VASP was used with PBEsol to calculate volume per atom and basal-plane thermal expansion coefficient at 300 K. The calculations cover 15 crystals of two elements. The table below gives the results.

| crystal | structure | volume per atom (Å³) | basal-plane thermal expansion coefficient at 300 K (×10⁻⁶/K) |
|---|---|---|---|
| HfO2 | P4_2/nmc | 10.790 | 9 |
| Al3Ag | P4/mmm | 16.253 | 20 |
| AlAg | NiAs type | 16.247 | 20 |
| Al2Ni | P-3m1 | 13.516 | 16 |
| GaF3 | R-3c | 11.716 | 28 |
| SnTe | R3m | 31.113 | 18 |
| K3As | P6_3/mmc | 36.549 | 37 |
| MgPt | WC type | 15.808 | 20 |
| TaGa3 | I4/mmm | 15.396 | 11 |
| MgTe | wurtzite | 33.408 | 4 |
| TiSe | WC type | 16.532 | 10 |
| Si3C | P3m1 | 14.433 | -6 |
| AlAg | WC type | 16.173 | 21 |
| Si2Ge | P3m1 | 20.839 | 3 |
| Si7Ge | P3m1 | 20.330 | 2 |

For K3As, the basal-plane thermal expansion coefficient at 300 K is 37 ×10⁻⁶/K. No other crystal in the table reaches this value. At the other end, Si3C has the smallest basal-plane thermal expansion coefficient at 300 K, -6 ×10⁻⁶/K. Knowing the basal-plane thermal expansion coefficient at 300 K of a crystal in this table says little about its volume per atom.